Below are 10 elemental crystals. For each, mean nearest-neighbour distance, density of states near the Fermi level and transverse speed of sound were calculated with optB88-vdW, using VASP.

| crystal | structure | mean nearest-neighbour distance (Å) | DOS within 0.2 eV of the Fermi level (states/eV per atom) | transverse speed of sound (km/s) |
|---|---|---|---|---|
| Pd | fcc | 2.78 | 2.2 | 1.91 |
| Ti | fcc | 2.89 | 1.7 | 2.77 |
| Zr | fcc | 3.19 | 1.5 | 2.19 |
| Hf | fcc | 3.15 | 1.5 | 1.85 |
| Rh | fcc | 2.71 | 1.4 | 3.50 |
| Ta | bcc | 2.87 | 1.4 | 1.98 |
| Co | fcc | 2.48 | 1.2 | 3.26 |
| Fe | bcc | 2.44 | 1.0 | 3.28 |
| Mo | bcc | 2.74 | 0.7 | 3.36 |
| Al | fcc | 2.87 | 0.4 | 2.68 |

Sorted by transverse speed of sound, the crystals show a mostly falling mean nearest-neighbour distance. A crystal with a higher transverse speed of sound usually has a smaller mean nearest-neighbour distance. Ti and Pd break the trend. The transverse speed of sound is higher for Ti (2.77 km/s) than for Pd (1.91 km/s). The mean nearest-neighbour distance is larger for Ti (2.89 Å) than for Pd (2.78 Å). Rh has the highest transverse speed of sound in the table, 3.50 km/s. The lowest transverse speed of sound belongs to Hf, with 1.85 km/s.